Densities of states near the Fermi level computed for crystals that contain cobalt

The table lists the densities of states near the Fermi level of 9 crystals that contain cobalt, as calculated with PBE in VASP. The mean atomic mass is not a calculated result but follows from the formula.

| crystal | DOS within 0.2 eV of the Fermi level (states/eV per atom) | mean atomic mass (u) |
|---|---|---|
| AlCo6Mo (P4/mmm) | 1.268 | 59.57 |
| Co3Ni2Pt3 (R3m) | 1.226 | 109.93 |
| InCo2Sb (P2_1) | 0.959 | 88.61 |
| Co2C (Pnnm) | 0.925 | 43.29 |
| CoNiCu2 (Pmm2) | 0.900 | 61.18 |
| MnCoB2 (Amm2) | 0.714 | 33.87 |
| TiMnCo2 (Heusler) | 0.487 | 55.17 |
| VCo2Si6 (P-3m1) | 0.391 | 37.48 |
| Y2CoO4 (I4/mmm) | 0.302 | 42.96 |

Where the mean atomic mass is higher, the density of states near the Fermi level is usually higher too. InCo2Sb does not follow this tendency. Compared with AlCo6Mo, it has the higher mean atomic mass (88.61 u against 59.57 u), but the lower density of states near the Fermi level (0.959 states/eV per atom against 1.268 states/eV per atom). In addition, Y2CoO4 deviates from the tendency when compared with MnCoB2. Its mean atomic mass is higher (42.96 u compared with 33.87 u), whereas its density of states near the Fermi level is lower than that of MnCoB2 (0.302 states/eV per atom compared with 0.714 states/eV per atom).